### Table of mean nearest-neighbour distance and maximum zone-centre phonon frequency without LO shift for crystals that contain carbon

This memo covers 8 crystals that contain carbon. For each one the table gives the mean nearest-neighbour distance and maximum zone-centre phonon frequency without LO shift, calculated with PET-MAD-S 1.6 in UPET.

| crystal | structure | mean nearest-neighbour distance (Å) | max. phonon at Γ, no LO shift (cm⁻¹) |
|---|---|---|---|
| TiRuCN | Cm | 2.020 | 768.96 |
| Hf2Mo3C5 | R-3m | 2.205 | 637.95 |
| SiGe2C | P-4m2 | 2.143 | 585.69 |
| Ga2InHg3C3 | P-62m | 2.161 | 760.58 |
| Ti2Al3C4 | P6_3/mmc | 2.042 | 903.43 |
| LiCSN | P6_3mc | 1.478 | 2136.31 |
| HfSi3Ge2C2 | Pmm2 | 2.054 | 806.30 |
| Ta2Si2Ge3C | Cmm2 | 2.237 | 750.77 |

In general, a larger mean nearest-neighbour distance goes with a lower maximum zone-centre phonon frequency without LO shift in this set, with some exceptions. One exception is Ta2Si2Ge3C: its mean nearest-neighbour distance is larger than that of SiGe2C (2.237 Å against 2.143 Å), yet its maximum zone-centre phonon frequency without LO shift is higher (750.77 cm⁻¹ against 585.69 cm⁻¹). The mean nearest-neighbour distance ranges from 1.478 Å for LiCSN to 2.237 Å for Ta2Si2Ge3C.